# Point defects in crystals that contain cadmium: calculated change in volume per atom and distance to the site's neighbours

The following table gives the change in volume per atom and distance to the site's neighbours for 8 point defects in crystals that contain cadmium. These values come from PET-OMat-S calculations carried out in UPET.

| crystal | crystal structure | defect | change in volume (%) | mean distance to neighbours (Å) |
|---|---|---|---|---|
| Cd4SeS3 | P3m1 | 25% In | 3.976 | 2.6188 |
| Cd2TeSe | Pmn2_1 | 25% I | 2.976 | 3.1181 |
| ZnCdSeS | P3m1 | 12.5% Br | 2.538 | 2.7928 |
| CdHgTeS | P3m1 | 11.1% V, +0.8% biaxial strain in the (0001) plane | -0.350 | 2.5564 |
| CdSe | wurtzite | 12.5% Ti | -1.003 | 2.5797 |
| CdTe | zinc blende | 6.25% Si | -1.299 | 2.6038 |
| CdS | I-4m2 | Li-doped, +2% biaxial strain in the (001) plane, cell of 32 atoms | -1.349 | 2.4785 |
| Cd2SeS | P-4m2 | 25% Mn | -4.327 | 2.4815 |

Values of the distance to the site's neighbours lie between 2.4785 Å, for Li-doped CdS, and 3.1181 Å, for Cd2TeSe with 25% I. The change in volume per atom mostly increases together with the distance to the site's neighbours. Compared with CdHgTeS with 11.1% V, CdTe with 6.25% Si has a larger distance to the site's neighbours (2.6038 Å against 2.5564 Å) but a smaller change in volume per atom (-1.299 % against -0.350 %), contrary to the trend. The mean distance to the site's neighbours is 2.5856 Å among the 5 crystals that contain sulfur and 2.7672 Å among the rest. Although their distance to the site's neighbours is almost equal, at 2.6188 Å for Cd4SeS3 with 25% In and 2.6038 Å for CdTe with 6.25% Si, the two differ clearly in change in volume per atom: 3.976 % against -1.299 %.